### Table of net spin moment per atom and degree of spin polarisation near the Fermi level for crystals of two elements

The table lists net spin moment per atom and degree of spin polarisation near the Fermi level for 11 crystals of two elements, calculated with PBE in VASP. All crystal structures had been relaxed with PBEsol before these calculations. The mean atomic mass follows directly from each formula and is not an output of the calculations.

| crystal | structure | net moment per atom (μB) | degree of spin polarisation (%) | mean atomic mass (u) |
|---|---|---|---|---|
| NiPt3 | C2/c | 0.4 | 37.8 | 161 |
| CoCu3 | Cmmm | 0.3 | 48.5 | 62 |
| Fe3Si | Pm-3n | 1.5 | 4.5 | 49 |
| Fe7Ni | Cmmm | 2.2 | 16.6 | 56 |
| MnRh | CsCl type | 2.0 | 78.0 | 79 |
| Mn3Ga | I4/mmm | 0.4 | 50.6 | 59 |
| FeNi | P4/mmm | 1.6 | 31.9 | 57 |
| FeCo | Cmmm | 2.2 | 63.1 | 57 |
| Ag6Mo | Fm-3m | 0.6 | 4.0 | 106 |
| MoO2 | rutile | 0.7 | 48.7 | 43 |
| VSn2 | P6_422 | 0.2 | 29.4 | 96 |

The table shows no clear relation between degree of spin polarisation near the Fermi level and net spin moment per atom. The degree of spin polarisation near the Fermi level is highest for MnRh (78.0 %) and lowest for Ag6Mo (4.0 %).